**Calculated band gaps of crystals of space group P4mm that contain oxygen**

Calculations with G0W0@PBE in ABINIT 10.8.3 give the band gaps for the 9 crystals of space group P4mm that contain oxygen in the table below. We did not relax the structures with the same method: that step had already been done with PBE. The mean atomic mass is fixed by the composition, so it is given here without any calculation.

| crystal | mean atomic mass (u) | band gap (eV) |
|---|---|---|
| SnPbO3 | 74.78 | 2.1 |
| BaSnO2 | 72.01 | 1.7 |
| TiPbSO2 | 63.83 | 2.4 |
| BaTiO3 | 46.64 | 3.3 |
| SrZrO3 | 45.37 | 5.0 |
| KNbSO2 | 39.21 | 2.9 |
| TiGeO3 | 33.70 | 2.8 |
| CaTiO3 | 27.19 | 4.3 |
| MgTiO3 | 24.03 | 4.6 |

Of all the crystals in the table, SrZrO3 has the largest band gap, 5.0 eV, and BaSnO2 the smallest, 1.7 eV. If we compare two crystals, the one with the larger band gap will in most cases have the lower mean atomic mass. BaTiO3 and TiGeO3 go against this. Although BaTiO3 has the larger band gap of the two (3.3 eV and 2.8 eV), its mean atomic mass of 46.64 u is higher than the 33.70 u of TiGeO3.